**Computed change in volume per atom and distance to the site's neighbours for a set of point defects in crystals that contain nitrogen**

For 6 point defects in crystals that contain nitrogen, the change in volume per atom and distance to the site's neighbours were calculated with optB88-vdW, using SIESTA 5.4.2. The results are gathered in the table below.

```
crystal     crystal structure                                           defect  change in volume (%)  mean distance to neighbours (Å)
Zr4HfTiN6                  Cm                                         16.7% Se                12.258                            2.588
TaNb2CN2                 Imm2  10% Hf, +1.5% biaxial strain in the (001) plane                 0.113                            2.252
LiH2N                     I-4                       Zn-doped, cell of 32 atoms                 9.311                            2.072
AlGa3P2N2                P3m1                                          12.5% S                 4.523                            2.427
Zr2HfTi2N5             I4/mmm                                           10% Cl                17.260                            3.006
HgCN2                  P2_1/c                                           25% Zn                -7.600                            2.100
```

Crystals with a larger change in volume per atom tend to have a larger distance to the site's neighbours as well. An exception is Zn-doped LiH2N. Its change in volume per atom (9.311 %) is larger than that of TaNb2CN2 with 10% Hf (0.113 %), while its distance to the site's neighbours (2.072 Å) is smaller than that of TaNb2CN2 with 10% Hf (2.252 Å).